Crystals of space group R3m: density of states near the Fermi level and Fermi velocity

For 7 crystals of space group R3m, the following table gives the density of states near the Fermi level and Fermi velocity as calculated with PBEsol in CP2K 2026.2. Before these calculations, all structures were relaxed with r2SCAN. Unlike the other columns, the mean atomic mass needs no calculation: it comes straight from the formula.

<table>
<tr><th>crystal</th><th>DOS within 0.2 eV of the Fermi level (states/eV per atom)</th><th>mean Fermi velocity (×10⁵ m/s)</th><th>mean atomic mass (u)</th></tr>
<tr><td>ZrMoSiC</td><td>0.356</td><td>3.0</td><td>56.82</td></tr>
<tr><td>TiVSiC</td><td>0.807</td><td>2.8</td><td>34.73</td></tr>
<tr><td>NbVSiC</td><td>0.914</td><td>3.5</td><td>45.99</td></tr>
<tr><td>HfTaSiC</td><td>0.630</td><td>4.1</td><td>99.88</td></tr>
<tr><td>TaMoSiC</td><td>0.792</td><td>3.8</td><td>79.25</td></tr>
<tr><td>MoSiC2</td><td>0.381</td><td>3.1</td><td>37.01</td></tr>
<tr><td>ZrHfSiC</td><td>0.359</td><td>5.8</td><td>77.45</td></tr>
</table>

The Fermi velocity and the mean atomic mass mostly go up together in this table: a higher Fermi velocity usually comes with a higher mean atomic mass. NbVSiC goes against this: its Fermi velocity is higher than that of ZrMoSiC (3.5 ×10⁵ m/s against 3.0 ×10⁵ m/s), yet its mean atomic mass is lower (45.99 u against 56.82 u). No crystal here goes above the Fermi velocity of ZrHfSiC, which is 5.8 ×10⁵ m/s, or below that of TiVSiC, which is 2.8 ×10⁵ m/s. Not all of these crystals are known to be makeable. Calculations like these cannot show that, and some of the crystals exist only on paper.